Table of calculated surface energy, work function, density of states near the Fermi level and mean nearest-neighbour distance: films with (110) faces

We calculate the surface energy, work function, density of states near the Fermi level and mean nearest-neighbour distance of 18 films with (110) faces with LDA, using SIESTA, and collect the values in the table below.

| crystal | crystal structure | film | surface energy (J/m²) | work function (eV) | DOS within 0.2 eV of the Fermi level (states/eV per atom) | mean nearest-neighbour distance (Å) |
|---|---|---|---|---|---|---|
| GeSnSb2(110) | I-42d | 8.6 Å | 0.488 | 4.48 | 0.43 | 2.835 |
| Sn(110) | fcc | 5.1 Å | 0.520 | 4.29 | 0.67 | 3.129 |
| NiAs2(110) | fluorite | 8.3 Å | 0.902 | 4.91 | 0.45 | 2.392 |
| Li2ZnGe(110) | F-43m | 6.5 Å | 1.054 | 4.07 | 0.33 | 2.538 |
| Li2InPd(110) | F-43m | 8.9 Å | 1.156 | 3.89 | 0.48 | 2.642 |
| Cu2AuSn3(110) | C2/m | 8.2 Å | 1.160 | 4.53 | 0.44 | 2.590 |
| MgAu(110) | CsCl type | 9.2 Å | 1.275 | 4.05 | 0.31 | 2.755 |
| ScSb(110) | rock salt | 10.2 Å | 1.339 | 4.25 | 0.38 | 2.838 |
| AlPt(110) | CsCl type | 8.7 Å | 1.379 | 4.78 | 0.36 | 2.559 |
| MnPtSb(110) | half-Heusler | 8.8 Å | 1.422 | 4.65 | 0.31 | 2.572 |
| Al2PtRh(110) | P4/mmm | 6.6 Å | 1.648 | 4.92 | 0.31 | 2.536 |
| FeSi2(110) | fluorite | 9.4 Å | 1.967 | 4.86 | 0.74 | 2.285 |
| ZnCdPt2(110) | P4/mmm | 4.1 Å | 2.075 | 4.74 | 0.34 | 2.657 |
| HfTaC2(110) | P4/mmm | 4.5 Å | 2.305 | 3.31 | 0.29 | 2.179 |
| NbC(110) | zinc blende | 5.1 Å | 2.401 | 4.02 | 0.61 | 2.025 |
| Cu(110) | fcc | 3.8 Å | 2.550 | 4.72 | 0.34 | 2.401 |
| AlCo(110) | CsCl type | 9.9 Å | 2.699 | 4.91 | 0.57 | 2.392 |
| FeNi(110) | P4/mmm | 3.5 Å | 3.336 | 4.64 | 0.96 | 2.356 |

The largest mean nearest-neighbour distance belongs to Sn(110) (3.129 Å), the smallest to NbC(110) (2.025 Å). Crystals with a larger mean nearest-neighbour distance mostly have a lower surface energy. Counter to this tendency, the surface energy of ZnCdPt2(110) (2.075 J/m²) is higher than that of NiAs2(110) (0.902 J/m²), even though the mean nearest-neighbour distance of ZnCdPt2(110) is larger (2.657 Å vs 2.392 Å).